**Mean nearest-neighbour distance and surface energy for a set of films with (001) faces**

The table lists the mean nearest-neighbour distance and surface energy of 10 films with (001) faces, calculated with PET-OMAD-S in UPET.

```
crystal,crystal structure,film,mean nearest-neighbour distance (Å),surface energy (J/m²)
LiNiO2(001),I4_1/amd,8.3 Å,1.9014,1.4
InBi(001),P4/nmm,19.5 Å,3.0848,0.2
CdO(001),rock salt,14.1 Å,2.3401,0.6
Nb3N5(001),Cmcm,15.5 Å,1.9575,1.6
Al(001),fcc,10.0 Å,2.8390,1.1
InTe(001),rock salt,12.6 Å,3.0078,0.2
HfNbN2(001),Pmmn,5.3 Å,2.1469,1.9
AlMoB(001),Cmcm,4.6 Å,2.1237,2.8
ScTaO4(001),P2/c,5.1 Å,1.8975,1.3
RbCl(001),rock salt,6.5 Å,3.2069,0.1
```

The highest surface energy belongs to AlMoB(001) (2.8 J/m²), the lowest to RbCl(001) (0.1 J/m²). Broadly, surface energy and mean nearest-neighbour distance run opposite, so a higher surface energy usually means a smaller mean nearest-neighbour distance. The trend fails for HfNbN2(001) against ScTaO4(001). With the higher surface energy (1.9 J/m² against 1.3 J/m²), HfNbN2(001) has the larger mean nearest-neighbour distance (2.1469 Å against 1.8975 Å).